### Record of formation energy, lattice parameter a and density for crystals of space group R-3

Calculated values of formation energy, lattice parameter a and density for 8 crystals of space group R-3 are given below. All runs used PBE+D3(BJ) in the unnamed code.

```
crystal  formation energy (eV/atom)  a (Å)  density (g/cm³)
AlBiO3                       -2.106   5.03            6.769
TiBiO3                       -2.100   5.40            7.476
TiCl3                        -1.716   5.96            2.841
CdSnO3                       -1.490   5.52            7.003
TiBr3                        -1.435   6.30            4.490
CaS3N                        -0.515   5.98            2.643
CaAsTe3                      -0.513   7.30            5.064
CaSe3N                       -0.291   6.28            4.401
```

A larger lattice parameter a tended to go with a higher formation energy in this table. One case ran the other way: TiCl3, with the larger lattice parameter a (5.96 Å against 5.52 Å for CdSnO3), had a formation energy of -1.716 eV/atom, lower than the -1.490 eV/atom of CdSnO3. TiCl3 and CaS3N had nearly the same lattice parameter a (5.96 Å and 5.98 Å) but clearly different values of formation energy (-1.716 eV/atom and -0.515 eV/atom). The mean lattice parameter a was 5.32 Å among the 3 crystals that contain oxygen and 6.36 Å among the rest.